### Elemental crystals: calculated elastic constant C13 and Debye temperature

Below are elastic constant C13 and Debye temperature for 6 elemental crystals. All numbers come from optB86b-vdW calculations run in VASP.

| crystal | C13 (GPa) | elastic Debye temperature (K) |
|---|---|---|
| Ru (hcp) | 186.2 | 566.6 |
| Si (I4/mmm) | 43.5 | 545.5 |
| Sn (P6_3/mmc) | 18.3 | 197.9 |
| Ge (P6_3/mmc) | 24.9 | 325.1 |
| Ge (I4/mmm) | 32.4 | 280.6 |
| Os (hcp) | 234.9 | 470.8 |

Sorting by elastic constant C13 puts the crystals roughly, but not strictly, in order of rising Debye temperature. Ge (I4/mmm) and Ge (P6_3/mmc) go against this: Ge (I4/mmm) has the higher elastic constant C13 (32.4 GPa against 24.9 GPa), yet its Debye temperature is lower, 280.6 K against 325.1 K. The Debye temperature ranges from 197.9 K for Sn to 566.6 K for Ru.